Point defects in crystals that contain germanium: change in volume per atom and distance to the site's neighbours

Here we turn to 8 point defects in crystals that contain germanium. Their change in volume per atom and distance to the site's neighbours, as calculated with r2SCAN in VASP, are listed in the table that follows.

| crystal | crystal structure | defect | change in volume (%) | mean distance to neighbours (Å) |
|---|---|---|---|---|
| TiPtGe | half-Heusler | Y-doped, cell of 24 atoms | 2.980 | 2.721 |
| Si5GeSn2 | R3m | Bi-doped, cell of 32 atoms | 2.541 | 2.715 |
| Ni2Ge | P6_3/mmc | Au-doped, cell of 36 atoms | 2.164 | 2.681 |
| Co4Si3Ge | R3 | Sn-doped, cell of 32 atoms | 2.053 | 2.632 |
| Ge | P6_3/mmc | 3.12% Ga | -0.020 | 2.432 |
| Si4GeSn | P3m1 | Mg-doped, cell of 36 atoms | -0.485 | 2.536 |
| CsGeI3 | R3m | 4.76% S | -4.913 | 2.298 |
| SiGe5Sn4 | R3m | 20% N | -6.959 | 2.394 |

The distance to the site's neighbours ranges from 2.298 Å for CsGeI3 with 4.76% S up to 2.721 Å for Y-doped TiPtGe. The table suggests that the distance to the site's neighbours generally follows the change in volume per atom: crystals whose change in volume per atom is larger mostly have a distance to the site's neighbours that is larger too. Looking closely, Ge with 3.12% Ga and Mg-doped Si4GeSn do not fit the pattern. The change in volume per atom is -0.020 % for Ge with 3.12% Ga and -0.485 % for Mg-doped Si4GeSn, while the distance to the site's neighbours is 2.432 Å for Ge with 3.12% Ga and 2.536 Å for Mg-doped Si4GeSn, so the distance to the site's neighbours of Ge with 3.12% Ga is smaller.